# Crystals that contain oxygen: minimum direct gap and effective hole mass

The table lists minimum direct gap and effective hole mass for 9 crystals that contain oxygen. All values were calculated with WC in SIESTA 5.4.2.

```json
[
  {"crystal": "LiNb2HO6 (R3)", "minimum direct gap (eV)": 3.06, "hole mass (mₑ)": 1.7},
  {"crystal": "Cu2O (Pn-3m)", "minimum direct gap (eV)": 0.51, "hole mass (mₑ)": 0.4},
  {"crystal": "ScGaO3 (P3m1)", "minimum direct gap (eV)": 2.52, "hole mass (mₑ)": 0.9},
  {"crystal": "TiSnPb2O6 (R3m)", "minimum direct gap (eV)": 2.51, "hole mass (mₑ)": 0.7},
  {"crystal": "SrZrO3 (R3m)", "minimum direct gap (eV)": 3.69, "hole mass (mₑ)": 1.3},
  {"crystal": "Hf3GeO8 (Immm)", "minimum direct gap (eV)": 1.97, "hole mass (mₑ)": 1.8},
  {"crystal": "HfTiPb2O6 (R3m)", "minimum direct gap (eV)": 2.61, "hole mass (mₑ)": 0.5},
  {"crystal": "Ba3Ti2SnO9 (Cmmm)", "minimum direct gap (eV)": 2.43, "hole mass (mₑ)": 1.2},
  {"crystal": "ScTaO4 (Cmmm)", "minimum direct gap (eV)": 2.48, "hole mass (mₑ)": 2.0}
]
```

Of all crystals in the table, SrZrO3 has the largest minimum direct gap, with 3.69 eV. Cu2O has the smallest, with 0.51 eV. In this table, the effective hole mass and the minimum direct gap show no clear relation.

The results say nothing about whether every crystal can be made. Some of these crystals exist only on paper.